### Calculated mean nearest-neighbour distance and density of states near the Fermi level of films with (100) faces

The following table summarizes the mean nearest-neighbour distance and density of states near the Fermi level calculated for 10 films with (100) faces, where every calculation used PBE in CP2K.

```
crystal	crystal structure	film	mean nearest-neighbour distance (Å)	DOS within 0.2 eV of the Fermi level (states/eV per atom)
Nb3W3Se2O10(100)	–	11 Å, Se at the surface	2.0630	0.6
TaW(100)	Cmmm	12.8 Å	2.7237	1.0
OsB2(100)	Pmmn	5.8 Å	1.8657	0.3
WSi2(100)	I4/mmm	4.8 Å	2.4897	0.5
HfTiNi2Si4(100)	–	8 Å, Hf at the surface	2.4130	0.4
Ir5Se2O8(100)	–	11 Å, Se at the surface	2.0226	0.7
HfCo2Si2(100)	I4/mmm	7.4 Å	2.3380	1.0
Ti2PdPt(100)	–	9 Å, Pd at the surface	2.6968	1.2
TiSi(100)	Cmmm	7.2 Å	2.6273	0.7
Nb2NiW3(100)	–	10 Å, Ni at the surface	2.6370	1.1
```

Among the crystals in the table, Ti2PdPt(100) has the highest density of states near the Fermi level (1.2 states/eV per atom), whereas OsB2(100) has the lowest (0.3 states/eV per atom). The mean nearest-neighbour distance and the density of states near the Fermi level tend to increase together, so that crystals whose mean nearest-neighbour distance is larger mostly show a higher density of states near the Fermi level. For HfTiNi2Si4(100) and Ir5Se2O8(100) the tendency does not hold. With 2.4130 Å, the mean nearest-neighbour distance of HfTiNi2Si4(100) is larger than the 2.0226 Å of Ir5Se2O8(100), yet its density of states near the Fermi level, 0.4 states/eV per atom, is lower than 0.7 states/eV per atom. While the mean nearest-neighbour distance hardly differs between TiSi(100) (2.6273 Å) and Nb2NiW3(100) (2.6370 Å), the density of states near the Fermi level does, being 0.7 states/eV per atom for the former and 1.1 states/eV per atom for the latter.